The table that follows gathers 12 point defects in crystals that contain sulfur together with their maximum shift of a host atom and outward shift of the neighbours. The values are not measured but calculated, with PBEsol as implemented in VASP 6.6.1.

| crystal | crystal structure | defect | max. shift of a host atom (Å) | mean outward shift of neighbours (Å) |
|---|---|---|---|---|
| MgZn3HgS5 | R3m | Hg-on-Zn antisite (site 3 of 3), cell of 30 atoms | 0.212 | 0.176 |
| NiSbS | P2_13 | Sb-on-S antisite, cell of 24 atoms | 0.158 | 0.138 |
| Cd3SeS2 | P3m1 | Cd-on-Se antisite, cell of 24 atoms | 0.378 | 0.129 |
| HfSnTe2S2 | Imma | Sn-on-Hf antisite, cell of 24 atoms | 0.088 | 0.086 |
| Pb2SeS | R-3m | Se-on-S antisite, cell of 28 atoms | 0.061 | 0.058 |
| NiS2 | Pa-3 | Ni vacancy, cell of 23 atoms | 0.056 | 0.046 |
| Hg6Te5S | P3m1 | Te-on-Hg antisite (site 3 of 6), cell of 36 atoms | 0.243 | 0.041 |
| Cu6SeS5 | P3m1 | Cu vacancy (site 1 of 6), cell of 35 atoms | 0.229 | 0.024 |
| Mg2Zn3S5 | R3m | Zn vacancy (site 2 of 3), cell of 29 atoms | 0.082 | −0.022 |
| Sn4Te3SeS4 | Cm | Se-on-Sn antisite (next to 4 S, 1 Se and 1 Te), cell of 24 atoms | 0.097 | −0.046 |
| Zr2SN2 | P6_3/mmc | N-on-S antisite, cell of 30 atoms | 0.131 | −0.071 |
| MgHgS2 | R3m | Hg vacancy, cell of 27 atoms | 0.227 | −0.158 |

Of the crystals in the table, the Hg-on-Zn antisite in MgZn3HgS5 has the largest outward shift of the neighbours, 0.176 Å, and the Hg vacancy in MgHgS2 the smallest, −0.158 Å. I can see no clear relation between maximum shift of a host atom and outward shift of the neighbours in this table. With a maximum shift of a host atom of 0.229 Å, the Cu vacancy in Cu6SeS5 is very close to the Hg vacancy in MgHgS2 at 0.227 Å. The outward shift of the neighbours, on the other hand, is 0.024 Å for the Cu vacancy in Cu6SeS5 and −0.158 Å for the Hg vacancy in MgHgS2.